### Results for films that contain yttrium: density of states near the Fermi level and work function

I computed the density of states near the Fermi level and work function for 19 films that contain yttrium with PBEsol, using Quantum ESPRESSO, and collect the results in the following table.

```
crystal,crystal structure,film,DOS within 0.2 eV of the Fermi level (states/eV per atom),work function (eV)
YCuAsP(100),P4/nmm,7.6 Å,0.39,4.1
YBi(110),rock salt,11.0 Å,0.33,3.9
YMgTl(10-10),–,"13 Å, Tl at the surface",0.63,3.4
LaY(0001),–,"11 Å, La at the surface",1.89,3.2
YTa(001),–,"10 Å, Ta at the surface",1.24,4.2
Y2AlSi2Sn(010),C2/m,8.3 Å,0.44,3.7
YNi2B2C(100),I4/mmm,7.0 Å,0.49,4.2
YAgSi(10-10),P-62m,6.0 Å,0.45,3.1
YCo2Ge2(100),I4/mmm,5.9 Å,0.90,4.2
YCu(110),CsCl type,9.7 Å,0.83,3.3
YMgRu(010),Cmcm,13.6 Å,0.98,3.4
Y3Au2(100),P4/mbm,4.0 Å,1.12,3.3
YNiSi3(100),Cmmm,7.8 Å,0.46,4.3
YNbPd(110),I4mm,11.4 Å,1.05,3.6
YNi(010),Pnma,8.2 Å,0.76,3.5
YNi2Si2(100),I4/mmm,3.9 Å,0.77,4.3
CaYSi2(001),–,"8 Å, Y at the surface",0.48,3.3
LaYS2(001),–,"11 Å, La at the surface",0.47,2.1
Y2In(10-10),P6_3/mmc,4.6 Å,1.21,3.3
```

Sorting the crystals by work function does not bring their density of states near the Fermi level into any recognisable order. Among these crystals, the density of states near the Fermi level of LaY(0001) is highest, at 1.89 states/eV per atom, while that of YBi(110) is lowest, at 0.33 states/eV per atom.